Crystals that contain nitrogen: band gaps

The band gaps shown for the following 8 crystals that contain nitrogen were obtained by calculation, with HSE06+D4 as the method and the unnamed code as the code. All geometries had been relaxed with PBEsol prior to the calculations reported here. Unlike the other columns, the mean atomic mass is taken from the formula, not calculated.

```
crystal     structure  band gap (eV)  mean atomic mass (u)
Al2In4P3N3         Cm            0.0                    54
GaInN2            R3m            1.3                    53
Ga3In2N5          R3m            1.2                    51
Al2Ga3N5          R3m            3.6                    33
AlGa2In3N6         Cm            1.5                    50
InAlN2            R3m            1.9                    42
Si3N4            P31c            6.1                    20
MgSiN2         Pna2_1            5.5                    20
```

Among these crystals, Si3N4 has the largest band gap (6.1 eV) and Al2In4P3N3 the smallest (0.0 eV). Crystals with a larger band gap tend to have a lower mean atomic mass. Compare GaInN2 with Ga3In2N5: the band gap is 1.3 eV for GaInN2 and 1.2 eV for Ga3In2N5, so GaInN2 has the larger band gap. Its mean atomic mass, however, is higher, 53 u against 51 u. The mean band gap is 1.2 eV among the 5 crystals that contain indium and 5.1 eV among those that do not.